## Computed band gap, transverse speed of sound and Poisson's ratio for a set of crystals that contain tellurium

We collect here the band gap, transverse speed of sound and Poisson's ratio of 6 crystals that contain tellurium. Each value was computed with PBE using VASP.

```json
[
  {"crystal": "HgTe", "structure": "rock salt", "band gap (eV)": 0.0, "transverse speed of sound (km/s)": 1.32, "Poisson's ratio": 0.34},
  {"crystal": "ZnCd2Te2S", "structure": "P3m1", "band gap (eV)": 0.0, "transverse speed of sound (km/s)": 1.46, "Poisson's ratio": 0.37},
  {"crystal": "Pb2TeSe", "structure": "R-3m", "band gap (eV)": 0.6, "transverse speed of sound (km/s)": 1.79, "Poisson's ratio": 0.25},
  {"crystal": "In2TeSe", "structure": "P4/mmm", "band gap (eV)": 0.0, "transverse speed of sound (km/s)": 1.83, "Poisson's ratio": 0.29},
  {"crystal": "Mg3CdTe2Se2", "structure": "Cmm2", "band gap (eV)": 1.5, "transverse speed of sound (km/s)": 1.88, "Poisson's ratio": 0.34},
  {"crystal": "MgTe2", "structure": "Pa-3", "band gap (eV)": 1.1, "transverse speed of sound (km/s)": 2.06, "Poisson's ratio": 0.26}
]
```

Crystals with a higher transverse speed of sound tend to have a larger band gap. One exception concerns In2TeSe and Pb2TeSe. Of the two, In2TeSe has the higher transverse speed of sound, at 1.83 km/s compared with 1.79 km/s. Its band gap of 0.0 eV is nevertheless smaller than the 0.6 eV found for Pb2TeSe.